For 16 crystals that contain silicon we calculated maximum zone-centre phonon frequency without LO shift and elastic constant C11 with SevenNet-l3i5, using SevenNet 0.13.0, and collected the results in the table. Mean atomic masses are listed for reference. They follow from the formula alone.

| crystal | structure | max. phonon at Γ, no LO shift (cm⁻¹) | mean atomic mass (u) | C11 (GPa) |
|---|---|---|---|---|
| La2MgSiO6 | P4/mmm | 886.5 | 42.62 | 291 |
| Zn4SiGeO8 | P3m1 | 866.9 | 35.02 | 116 |
| SiSnC2 | P3m1 | 857.6 | 42.70 | 308 |
| Cu2SiO4 | I4_1/amd | 832.4 | 31.31 | 308 |
| ZrSi4C5 | I-4 | 763.6 | 26.36 | 285 |
| ZrTaSiC | R3m | 552.7 | 78.07 | 274 |
| VWSi3Ge | P4mm | 477.0 | 65.28 | 280 |
| VCoSi4 | R-3m | 446.2 | 37.04 | 170 |
| V2Mn2SiGe | P4mm | 437.3 | 52.08 | 86 |
| MgSiP2 | I-42d | 426.6 | 28.58 | 103 |
| Ni3PtSiPb | P3m1 | 408.2 | 101.07 | 159 |
| Co2Ni3Si10 | R-3m | 406.7 | 38.32 | 211 |
| Si7Sn9 | P3m1 | 395.3 | 79.06 | 75 |
| RuMoSi | half-Heusler | 318.6 | 75.03 | 219 |
| Sc2ZnSi | P4/mmm | 255.3 | 45.84 | 89 |
| ZrHfIn2Si2 | P-3m1 | 219.8 | 92.59 | 89 |

Crystals with a higher elastic constant C11 mostly have a higher maximum zone-centre phonon frequency without LO shift as well. Compare VWSi3Ge with Zn4SiGeO8. With 280 GPa, VWSi3Ge has a higher elastic constant C11 than Zn4SiGeO8 (116 GPa), and still its maximum zone-centre phonon frequency without LO shift of 477.0 cm⁻¹ is lower than that of Zn4SiGeO8, which is 866.9 cm⁻¹. Likewise, RuMoSi has a higher elastic constant C11 than V2Mn2SiGe (219 GPa and 86 GPa), but the maximum zone-centre phonon frequency without LO shift of RuMoSi is lower, at 318.6 cm⁻¹ for RuMoSi against 437.3 cm⁻¹ for V2Mn2SiGe.